The following 14 crystals of space group Cc are listed with their band gaps, as calculated with r2SCAN in the program GPAW. All structures used here had previously been relaxed with PBE. Unlike the other columns, the mean atomic mass is not calculated but taken from the formula of each crystal.

```
crystal   mean atomic mass (u)  band gap (eV)
ScAl3N4                   22.7            4.3
SiGeN2O                   28.9            4.2
ZrSiN2O                   32.7            3.8
AlGa2N3                   34.7            2.9
AlGaInN3                  42.3            2.0
SiGeSnS6                  45.8            2.0
AlGaInP3                  50.7            2.0
Cu3I2Br                   87.4            1.3
GaIn2P3                   65.4            1.2
LiPSe2                    49.0            1.1
LiAsSe2                   60.0            0.8
GaCuAsCl                  60.9            0.5
GaIn2N3                   56.9            0.5
PdPtSi2                   89.4            0.0
```

Among these crystals, the band gap is largest for ScAl3N4 and smallest for PdPtSi2, at 4.3 eV and 0.0 eV respectively. Crystals with a higher mean atomic mass tend to have a smaller band gap. The trend does not hold everywhere. Compared with GaIn2N3, Cu3I2Br has a higher mean atomic mass (87.4 u against 56.9 u), but its band gap is larger (1.3 eV against 0.5 eV). A mean band gap of 3.0 eV is found for the 6 crystals that contain nitrogen, against 1.1 eV for all other entries.